Crystals that contain aluminium: formation energy, minimum direct gap, effective electron mass and volume per atom

Computed with WC (GPAW): formation energy, minimum direct gap, effective electron mass and volume per atom for 7 crystals that contain aluminium.

| crystal | formation energy (eV/atom) | minimum direct gap (eV) | electron mass (mₑ) | volume per atom (Å³) |
|---|---|---|---|---|
| AlAs (zinc blende) | -0.456 | 1.864 | 0.308 | 22.94 |
| Al4AsP3 (Amm2) | -0.563 | 1.311 | 0.299 | 21.08 |
| LiAlS2 (P3m1) | -1.148 | 1.433 | 0.263 | 19.64 |
| Al2CdS4 (spinel) | -1.025 | 2.510 | 0.342 | 19.25 |
| CsAlO2 (Fd-3m) | -2.556 | 4.336 | 0.338 | 16.87 |
| Al3P2N (I-4m2) | -0.668 | 0.819 | 0.232 | 16.49 |
| AlGaO3 (R3c) | -2.494 | 3.773 | 0.326 | 9.27 |

AlAs has the largest volume per atom (22.94 Å³), AlGaO3 the smallest (9.27 Å³). The volume per atom and the formation energy tend to move together: larger volume per atom, higher formation energy. One exception is LiAlS2. Its volume per atom is larger than that of Al3P2N (19.64 Å³ vs 16.49 Å³), but its formation energy is lower (-1.148 eV/atom vs -0.668 eV/atom).